This table gives calculated mean nearest-neighbour distance and density for 12 crystals of space group Immm. The method is PBE, and the program is CP2K. Unlike the other columns, the mean atomic mass comes from the chemical formula, not from the calculations.

```
crystal,mean nearest-neighbour distance (Å),mean atomic mass (u),density (g/cm³)
Si3GeO8,1.7888,23.74,4.641
Ti3SiO8,1.8701,24.97,4.151
Mg3Zn2S5,2.5709,36.40,3.433
CoNi2Si6,2.3258,38.31,4.857
Zr2NbO6,2.1864,41.26,6.267
Li9Bi2Sb,2.8781,50.18,4.395
Hf2GeSnO8,2.0037,56.36,7.800
AlW2N3,2.0377,72.78,12.630
ZrNiGe2,2.4826,73.79,7.095
Hf2NbC3,2.2845,80.99,11.157
Ta3B4,2.0653,83.73,13.447
Rb2PtS2,2.8214,86.03,5.176
```

Crystals with a higher mean atomic mass mostly have a higher density as well. The tendency does not hold for Rb2PtS2 and AlW2N3. The mean atomic mass of Rb2PtS2 is higher (86.03 u against 72.78 u), but its density is lower (5.176 g/cm³ against 12.630 g/cm³).

Although Rb2PtS2 has the heavier atoms, it is the less dense of the two. Its atoms take up more room, 27.6 Å³ against 9.6 Å³ for AlW2N3, and that is the reason. Ta3B4 has the highest density in the table, 13.447 g/cm³, and Mg3Zn2S5 has the lowest, at 3.433 g/cm³.